### Calculated band gaps of crystals of space group R-3m that contain bismuth

Quantum ESPRESSO 7.5 calculations with WC give the band gaps listed here for 8 crystals of space group R-3m that contain bismuth. Structures had been relaxed with PBEsol before these calculations. The atomic mass column is taken from the chemical formula alone.

\begin{tabular}{lrr}
\hline
crystal & band gap (eV) & mean atomic mass (u) \\
\hline
GeBi2Te2Se2 & 0.00 & 129.1 \\
NaAu4Bi2 & 0.00 & 175.5 \\
AgBiS2 & 0.30 & 95.2 \\
Bi & 0.00 & 209.0 \\
RbBiS2 & 1.29 & 89.6 \\
KBiS2 & 1.37 & 78.0 \\
NaAg4Bi2 & 0.00 & 124.6 \\
BiOF & 2.91 & 81.3 \\
\hline
\end{tabular}

A lower mean atomic mass is mostly found in crystals whose band gap is larger. An exception: BiOF has a larger band gap than KBiS2 (2.91 eV against 1.37 eV), while its mean atomic mass is higher (81.3 u against 78.0 u).

WC tends to give band gaps smaller than those measured.